## Computed Young's modulus and volume per atom for crystals of four elements

This table lists the Young's modulus and volume per atom of 11 crystals of four elements, calculated with PBE+D3(BJ) in CP2K.

```
crystal     structure  Young's modulus (GPa)  volume per atom (Å³)
Ga4SbPN2        I-42m                   93.3                  17.4
AlGaInP3         Imm2                  107.2                  22.0
InBSbAs           R3m                  101.0                  23.3
GaInAsP           R3m                   90.8                  24.5
Cd2HgSeS2        P3m1                   39.5                  26.9
Al2GaSb2As       P3m1                   76.7                  27.2
AlInSbP          P3m1                   74.8                  27.4
GaInSbP           R3m                   77.1                  27.5
Cd4TeSeS2          Pm                   36.9                  28.3
CdSnSbP           R3m                   47.1                  30.0
AlGaIn2Sb4        I-4                   64.4                  32.0
```

- AlGaIn2Sb4 comes out on top for volume per atom with 32.0 Å³, while Ga4SbPN2 sits at the bottom with 17.4 Å³.
- There is a general tendency here: the Young's modulus is mostly lower where the volume per atom is larger.
- GaInSbP and Cd2HgSeS2 go against the trend. With 27.5 Å³ against 26.9 Å³, GaInSbP has the larger volume per atom, yet its Young's modulus of 77.1 GPa is higher than the 39.5 GPa of Cd2HgSeS2.